### Band gaps of crystals of space group R32

For 10 crystals of space group R32, we calculated the band gaps with PBEsol, using Quantum ESPRESSO 7.5. The results are collected in the table below. Relaxation of the crystal structures had been carried out earlier, with PBE. The mean atomic mass in the table is not a result of the calculations but follows directly from the formula. It is known that PBEsol usually gives band gaps smaller than those measured. The calculations say nothing about whether all of these crystals can be made, and several of them exist so far only on paper.

```
crystal	mean atomic mass (u)	band gap (eV)
Mn2FeTe3	91	0.000
SrAl2PbO6	44	0.000
Sc2NbPbO6	49	0.000
Ag3SI	97	0.161
BaAl2SnO6	41	0.288
SrAl2SnO6	36	0.633
ZrAl2PbO6	45	2.200
GeO2	35	3.125
SrHfAl2O6	42	3.708
LaY3B4O12	32	4.106
```

The mean atomic mass and the band gap broadly move in opposite directions: a higher mean atomic mass usually goes with a smaller band gap. Ag3SI runs against this trend. Its mean atomic mass is higher than that of SrAl2PbO6 (97 u against 44 u), yet its band gap is larger (0.161 eV against 0.000 eV). One more departure from the trend concerns ZrAl2PbO6 and BaAl2SnO6, where the crystal with the higher mean atomic mass, ZrAl2PbO6 at 45 u against 41 u, does not have the expected band gap: its value of 2.200 eV is larger than the 0.288 eV found for BaAl2SnO6.